Table of density of states near the Fermi level, formation energy and volume per atom for crystals of space group P4/mmm

The table below gives the density of states near the Fermi level, formation energy and volume per atom of 11 crystals of space group P4/mmm. I calculated all values with r2SCAN+SOC in the unnamed plane-wave code.

| crystal | DOS within 0.2 eV of the Fermi level (states/eV per atom) | formation energy (eV/atom) | volume per atom (Å³) |
|---|---|---|---|
| AgPt5 | 1.2 | 0.011 | 15.579 |
| Nb5Mo3 | 0.8 | -0.115 | 17.010 |
| Ti3Zn2W | 0.8 | -0.171 | 15.621 |
| Ta3WMo2 | 0.7 | -0.169 | 16.679 |
| PbBi | 0.5 | 0.081 | 32.041 |
| TaVC2 | 0.5 | -0.619 | 10.165 |
| TaNbN2 | 0.4 | -1.034 | 10.672 |
| TaAlCu2 | 0.4 | -0.124 | 13.741 |
| Al5Ag | 0.3 | 0.003 | 16.145 |
| TiMoSi4 | 0.3 | -0.408 | 13.662 |
| WMoSi4 | 0.1 | -0.380 | 13.381 |

Of the crystals in the table, PbBi has the largest volume per atom (32.041 Å³) and TaVC2 the smallest (10.165 Å³). As a tendency, the volume per atom and the formation energy rise together: the crystals whose volume per atom is larger are mostly those whose formation energy is higher. Compared with AgPt5, Ta3WMo2 has a larger volume per atom, 16.679 Å³ against 15.579 Å³. Its formation energy, however, is lower: -0.169 eV/atom for Ta3WMo2 and 0.011 eV/atom for AgPt5.